The table lists 14 point defects in crystals that contain thorium. For each, the density of states near the Fermi level and defect formation energy come from PBEsol calculations run in the unnamed plane-wave code.

| crystal | crystal structure | defect | DOS within 0.4 eV of the Fermi level (states/eV per atom) | defect formation energy (eV) |
|---|---|---|---|---|
| ThAgPO | P4/nmm | F interstitial, cell of 33 atoms | 0.191 | -0.964 |
| ThCu2Si2 | I4/mmm | Cu interstitial, cell of 26 atoms | 0.331 | 3.310 |
| ThPt2Si2 | P4/nmm | Si interstitial, cell of 31 atoms | 0.350 | 3.388 |
| ThSbTe | P4/nmm | Te-on-Th antisite, cell of 24 atoms | 0.456 | 3.446 |
| ThIr2Si2 | P4/nmm | Ir vacancy (4-fold site), cell of 29 atoms | 0.544 | 2.779 |
| ThAl3 | P6_3/mmc | Th-on-Al antisite, cell of 24 atoms | 0.580 | 1.462 |
| ThRu3B2 | P6/mmm | Ru-on-B antisite, cell of 36 atoms | 0.642 | 4.225 |
| ThSi2 | I4_1/amd | Th vacancy, cell of 29 atoms | 0.658 | 3.979 |
| ThCu2 | P6/mmm | Ar interstitial, cell of 37 atoms | 0.699 | 5.526 |
| Th3Au4 | R-3 | Au interstitial, cell of 29 atoms | 0.818 | 1.007 |
| Th2Ga | I4/mcm | Ga vacancy, cell of 23 atoms | 1.089 | 0.880 |
| Th2Cu | I4/mcm | Cu-on-Th antisite, cell of 24 atoms | 1.153 | 1.840 |
| Th3LaZn2 | Fmm2 | Zn vacancy, cell of 23 atoms | 1.201 | 1.263 |
| Th2Ni17 | P6_3/mmc | Th vacancy (18-fold site), cell of 37 atoms | 1.481 | 6.377 |

The defect formation energy is highest for the Th vacancy in Th2Ni17 (6.377 eV) and lowest for the F interstitial in ThAgPO (-0.964 eV). In this table the defect formation energy and the density of states near the Fermi level show no clear relation.

These are neutral defects. The reference for the exchanged atoms is the pure elements.